**Point defects in crystals that contain silicon: maximum shift of a host atom and outward shift of the neighbours**

The table lists the maximum shift of a host atom and outward shift of the neighbours of 17 point defects in crystals that contain silicon, calculated with PBEsol in VASP 6.6.1.

| crystal | crystal structure | defect | max. shift of a host atom (Å) | mean outward shift of neighbours (Å) |
|---|---|---|---|---|
| Si11Ge | Pmm2 | Si vacancy (site 5 of 7), cell of 23 atoms | 0.407 | −0.23 |
| Si7Sn | P-43m | Si-on-Sn antisite, cell of 64 atoms | 0.166 | −0.17 |
| Ti2SiGe | P-6m2 | Si vacancy, cell of 35 atoms | 0.207 | −0.16 |
| Ti2TaNbSi4 | Pmmm | Ti vacancy (next to 8 Si and 4 Ta), cell of 31 atoms | 0.139 | −0.09 |
| SiGe5N8 | Pm | Si-on-Ge antisite (site 5 of 5), cell of 28 atoms | 0.087 | −0.08 |
| Ti2TaNbSi8 | Cm | Si vacancy (site 2 of 6), cell of 23 atoms | 0.275 | −0.07 |
| HfTiSi3Ge | Cm | Si vacancy (next to 1 Ge, 1 Si and 4 Ti), cell of 23 atoms | 0.321 | −0.05 |
| Si2GeSn | R3m | Si-on-Ge antisite, cell of 28 atoms | 0.044 | −0.04 |
| CoSi | P2_13 | Co vacancy, cell of 31 atoms | 0.087 | −0.03 |
| Ba2SrCdSiGe4 | Cm | Sr-on-Ba antisite (13-fold site), cell of 27 atoms | 0.072 | −0.02 |
| ZrCuSiP | P4/nmm | Si vacancy, cell of 31 atoms | 0.047 | 0.00 |
| MoSi4C5 | R3m | C vacancy (site 4 of 5), cell of 39 atoms | 0.053 | 0.05 |
| Al2SiO5 | Cmcm | Al-on-Si antisite, cell of 48 atoms | 0.131 | 0.08 |
| Si3GeO8 | P2/m | Si vacancy (site 2 of 2), cell of 47 atoms | 0.168 | 0.13 |
| Mg4SiGeO8 | P3m1 | Mg vacancy (site 1 of 2), cell of 27 atoms | 0.163 | 0.14 |
| TaSiC2 | P6_3mc | Si vacancy, cell of 31 atoms | 0.185 | 0.18 |
| Mg2SiGeO6 | Cm | Mg vacancy (6-fold site), cell of 29 atoms | 1.432 | 0.19 |

Across the table the maximum shift of a host atom ranges from 0.044 Å for the Si-on-Ge antisite in Si2GeSn to 1.432 Å for the Mg vacancy in Mg2SiGeO6. The maximum shift of a host atom and the outward shift of the neighbours show no clear relation in this table. Similar maximum shifts of a host atom do not imply similar outward shifts of the neighbours: the Si-on-Sn antisite in Si7Sn and the Si vacancy in Si3GeO8 have maximum shifts of a host atom of 0.166 Å and 0.168 Å but outward shifts of the neighbours of −0.17 Å and 0.13 Å.